## Table of transverse speed of sound, bulk modulus, elastic constant C44 and mean nearest-neighbour distance for crystals of three elements

This table gives transverse speed of sound, bulk modulus, elastic constant C44 and mean nearest-neighbour distance for 10 crystals of three elements. The values are not measured. They were calculated with HSE06, using the unnamed code.

| crystal | structure | transverse speed of sound (km/s) | bulk modulus (GPa) | C44 (GPa) | mean nearest-neighbour distance (Å) |
|---|---|---|---|---|---|
| MgWN2 | P6_3/mmc | 4.64 | 287.8 | 186.93 | 2.12 |
| Ta3WN4 | P-6m2 | 3.92 | 384.4 | 215.50 | 2.20 |
| Al2CdTe4 | P-42m | 1.88 | 32.5 | 20.17 | 2.67 |
| Al4Ni3Ru | P4/mmm | 3.84 | 185.4 | 126.07 | 2.50 |
| VMo2N3 | R32 | 5.25 | 393.7 | 192.82 | 2.11 |
| TaNbN | P4/nmm | 3.13 | 279.7 | 97.45 | 2.22 |
| Y3ZnN | Pm-3m | 3.54 | 85.5 | 66.28 | 2.58 |
| La2CuAg | P4/mmm | 1.75 | 50.4 | 22.27 | 3.23 |
| WMoN2 | P3m1 | 2.78 | 308.8 | 55.49 | 1.97 |
| GaNi4Ge3 | Im-3m | 1.50 | 156.6 | 21.29 | 2.52 |

The table shows a tendency for the elastic constant C44 to increase with the transverse speed of sound. Some crystals do not fit this tendency. Compare MgWN2 and Ta3WN4. MgWN2 has the higher transverse speed of sound, 4.64 km/s against 3.92 km/s. Its elastic constant C44, however, is lower: 186.93 GPa against 215.50 GPa.

The elastic constant C44 is highest for Ta3WN4, at 215.50 GPa, and lowest for Al2CdTe4, at 20.17 GPa. Split the table in two groups. The 6 crystals that contain nitrogen have a mean elastic constant C44 of 135.75 GPa, and all others have a mean of 47.45 GPa.